## Calculated effective electron mass, density and maximum zone-centre phonon frequency without LO shift for crystals of two elements

The table below lists the effective electron mass, density and maximum zone-centre phonon frequency without LO shift of 6 crystals of two elements, all calculated with PBE+D3 in GPAW 26.7.0.

```
crystal	structure	electron mass (mₑ)	density (g/cm³)	max. phonon at Γ, no LO shift (cm⁻¹)
Li2O	antifluorite	0.5	2.041	551.4
Li2S	antifluorite	0.4	1.712	396.1
Li2Te	antifluorite	0.3	3.571	310.9
SiC	zinc blende	0.3	3.184	784.0
Li2Se	antifluorite	0.4	2.995	362.1
GaS	P6_3/mmc	0.2	3.811	365.0
```

- In most rows, the density is lower when the effective electron mass is larger. This is a tendency rather than a strict rule.
- An exception appears with Li2O and Li2S. Although Li2O has the larger effective electron mass (0.5 mₑ against 0.4 mₑ), its density of 2.041 g/cm³ is higher than the 1.712 g/cm³ of Li2S.
- Of all the crystals listed, Li2O has the largest effective electron mass, 0.5 mₑ, while GaS has the smallest, 0.2 mₑ.